This table holds calculated volume per atom, minimum optical phonon frequency and maximum zone-centre phonon frequency without LO shift for 8 crystals that contain gallium. The method was MACE-MPA-0, run in MACE.

| crystal | volume per atom (Å³) | min. optical phonon at Γ (cm⁻¹) | max. phonon at Γ, no LO shift (cm⁻¹) |
|---|---|---|---|
| GaIn3Sb4 (P-43m) | 34.424 | 44 | 187.2 |
| GaIn6P7 (R3m) | 25.932 | 31 | 336.2 |
| Ga7InAs8 (Pm) | 24.475 | 51 | 247.2 |
| Ga5AsP4 (Imm2) | 21.392 | 74 | 359.3 |
| ScGa2Au (Heusler) | 18.157 | 38 | 172.6 |
| ScGaO3 (C2/c) | 13.065 | 54 | 742.4 |
| Ga2Fe3Co3Ni2 (P4mm) | 11.943 | 83 | 244.9 |
| ScAl2GaO6 (P-3m1) | 10.258 | 111 | 719.5 |

Crystals with a larger volume per atom mostly have a lower minimum optical phonon frequency. Ga7InAs8 and ScGa2Au break the tendency. With 24.475 Å³, the volume per atom of Ga7InAs8 is larger than the 18.157 Å³ of ScGa2Au. Its minimum optical phonon frequency, 51 cm⁻¹, is higher than the 38 cm⁻¹ of ScGa2Au. GaIn3Sb4 has the largest volume per atom in the table, at 34.424 Å³. ScAl2GaO6 has the smallest, at 10.258 Å³. Averaged over the 3 crystals that contain indium, the volume per atom is 28.277 Å³. Averaged over the others, it is 14.963 Å³.